Calculations with r2SCAN in GPAW 26.7.0 supplied the lattice parameter a and density for the 10 crystals with the Heusler structure that contain silver listed here.

```
crystal  a (Å)  density (g/cm³)
LiCdAg2   6.53            7.977
MgCdAg2   6.64            7.997
Al2CoAg   6.02            6.718
ScCdAg2   6.71            8.195
LiInAg2   6.57            7.894
Cu2AgGe   6.11            8.959
ScAlAg2   6.56            6.754
MgAlAg2   6.46            6.567
MgAg2Au   6.55           10.318
Cu2AgSn   6.31            9.350
```

Within this set, density and lattice parameter a vary without an evident link. The 3 crystals that contain cadmium have a mean lattice parameter a of 6.63 Å, the others one of 6.37 Å.